# Calculated formation energy and shear modulus of crystals that contain aluminium

This table shows the formation energy and shear modulus of 10 crystals that contain aluminium. None of the values is measured: all were calculated in SevenNet with SevenNet-0.

| crystal | structure | formation energy (eV/atom) | shear modulus (GPa) |
|---|---|---|---|
| Al4Cd | R-3m | 0.05 | 12.3 |
| AlMo4P2C | P-3m1 | -0.38 | 48.4 |
| Y2Al8Co | P4/mmm | -0.47 | 32.5 |
| Ti3AlO6 | R3 | -2.92 | 58.6 |
| AlIn3Bi2P2 | P1 | -0.08 | 12.0 |
| Al2NiCu | P3m1 | -0.13 | 36.4 |
| Al2GaBAs3N | Amm2 | -0.29 | 30.6 |
| ZrHf3Al12 | Amm2 | -0.43 | 28.8 |
| ScZnAlO4 | R3m | -2.78 | 63.3 |
| ZnAl3 | P6_3/mmc | 0.02 | 13.9 |

There is a tendency in the table for the formation energy to be lower where the shear modulus is higher. We should not read too much into this tendency. For Al2NiCu the shear modulus is 36.4 GPa and for ZrHf3Al12 it is 28.8 GPa, so Al2NiCu has the higher shear modulus. Its formation energy, however, is higher, at -0.13 eV/atom against -0.43 eV/atom. A further exception is AlMo4P2C compared with Y2Al8Co: its shear modulus is higher (48.4 GPa against 32.5 GPa), yet its formation energy is higher (-0.38 eV/atom against -0.47 eV/atom). The formation energy of Al4Cd, 0.05 eV/atom, is the highest in the table, while that of Ti3AlO6, -2.92 eV/atom, is the lowest.